# Minimum direct gap and mean nearest-neighbour distance of crystals of space group Pmm2

The following 9 crystals of space group Pmm2 are listed with their minimum direct gap and mean nearest-neighbour distance, as calculated in VASP with LDA.

```
crystal    minimum direct gap (eV)  mean nearest-neighbour distance (Å)
Zr3HfO8                      4.157                                2.067
BaCaZr2O6                    3.474                                2.145
Zr3TiO8                      2.814                                1.999
NaLaSn2O6                    2.427                                2.117
LiLaTi2O6                    2.045                                1.959
AlInAsP                      1.081                                2.435
AlGa3SbP3                    0.695                                2.390
Si3Ge4Sn                     0.245                                2.417
Zr3TiSe8                     0.243                                2.619
```

Mean nearest-neighbour distance and minimum direct gap tend to move in opposite directions: where mean nearest-neighbour distance is larger, minimum direct gap is mostly smaller. BaCaZr2O6 and LiLaTi2O6 depart from this. The mean nearest-neighbour distance of BaCaZr2O6 is larger (2.145 Å against 1.959 Å), but its minimum direct gap is larger (3.474 eV against 2.045 eV). The mean nearest-neighbour distance of Zr3TiSe8, 2.619 Å, is the largest in the table. That of LiLaTi2O6, 1.959 Å, is the smallest.

These calculations do not show whether all of these crystals can be made. Some exist only on paper.